# Point defects in crystals that contain titanium compared by gap between filled and empty levels and maximum atomic spin moment

We calculated the gap between filled and empty levels and maximum atomic spin moment of 6 point defects in crystals that contain titanium with PBE0. The calculations used VASP. The table gives the results. The structures come from an earlier relaxation with PBE.

| crystal | crystal structure | defect | gap between filled and empty levels (eV) | max. spin moment of an atom (μB) |
|---|---|---|---|---|
| LiTiFeO4 | Imm2 | O interstitial, cell of 29 atoms | 4.1 | 4.1 |
| TiSiO4 | Cmmm | V-doped, cell of 24 atoms | 3.4 | 0.9 |
| HfTiO4 | Cm | 12.5% N | 3.0 | 0.6 |
| HfTiSi2O8 | Cmmm | F interstitial, cell of 25 atoms | 2.5 | 0.4 |
| TiSiC2 | R3m | Nb-doped, cell of 28 atoms | 0.0 | 0.1 |
| Sr3Ti2O7 | I4/mmm | Sr vacancy (12-fold site), cell of 23 atoms | 0.0 | 0.4 |

Gap between filled and empty levels and maximum atomic spin moment mostly rise together. A larger gap between filled and empty levels usually comes with a larger maximum atomic spin moment.